I ran PBE calculations in GPAW for 8 crystals that contain tin, and the table collects the resulting mean nearest-neighbour distance, density and formation energy. I include the mean atomic mass for reference. It depends only on the formula.

| crystal | structure | mean nearest-neighbour distance (Å) | density (g/cm³) | formation energy (eV/atom) | mean atomic mass (u) |
|---|---|---|---|---|---|
| Si12SnC3 | P3m1 | 2.11 | 2.97 | 0.2977 | 30.7 |
| TiGeSn2Se8 | P-4 | 2.43 | 4.29 | -0.4357 | 82.5 |
| Al2AgSn2Sb | P-6m2 | 2.93 | 6.27 | 0.1732 | 86.8 |
| GeSn | Fmmm | 2.73 | 6.65 | 0.1474 | 95.7 |
| LaCeCu2Sn2 | P-3m1 | 2.87 | 7.30 | -0.5407 | 107.3 |
| AgPdSn2 | P-3m1 | 2.78 | 8.47 | -0.2429 | 112.9 |
| Cs2SnI6 | Fm-3m | 3.21 | 4.36 | -1.0716 | 127.3 |
| SnPb4Te2SeS2 | Imm2 | 3.00 | 7.27 | -0.4235 | 134.6 |

Of all the crystals in the table, Cs2SnI6 has the largest mean nearest-neighbour distance, 3.21 Å. The smallest mean nearest-neighbour distance, 2.11 Å, belongs to Si12SnC3. The mean atomic mass and the mean nearest-neighbour distance largely move in step: the higher the one, the larger the other, as a rule. The rule does not hold for AgPdSn2 compared with Al2AgSn2Sb. Its mean atomic mass is higher (112.9 u versus 86.8 u), but its mean nearest-neighbour distance is smaller (2.78 Å versus 2.93 Å).